We report the ionisation energy, electron affinity and band gap of 8 films with (111) faces. Each value was calculated with r2SCAN, as implemented in GPAW. Structural relaxation had been carried out with PBEsol before the present calculations.

```
crystal     crystal structure                               film  ionisation energy (eV)  electron affinity (eV)  band gap (eV)
Ge(111)               diamond                   16.4 Å, H-capped                   4.527                   3.936          0.592
Si4Br(111)                  –  13 Å, H-capped, Br at the surface                   5.534                   4.518          1.016
Si4F(111)                   –   13 Å, H-capped, F at the surface                   6.741                   5.722          1.019
Li2O(111)        antifluorite                             15.9 Å                   4.139                   0.699          3.440
LaB6(111)               Pm-3m                              4.8 Å                   4.130                   3.794          0.336
Si(111)               diamond                    6.3 Å, H-capped                   5.062                   3.427          1.635
Mg2Sn(111)       antifluorite                             15.6 Å                   3.405                   2.881          0.524
PbF2(111)            fluorite                             10.2 Å                   6.782                   2.151          4.631
```

A higher ionisation energy is, in most cases, accompanied by a larger band gap. The trend does not hold for Si4Br(111) and Li2O(111). Although the ionisation energy of Si4Br(111) is higher (5.534 eV compared with 4.139 eV), its band gap is smaller, at 1.016 eV against 3.440 eV. The band gap spans from 0.336 eV for LaB6(111) to 4.631 eV for PbF2(111). Although their ionisation energy is almost equal, at 4.139 eV for Li2O(111) and 4.130 eV for LaB6(111), the two differ clearly in band gap: 3.440 eV against 0.336 eV.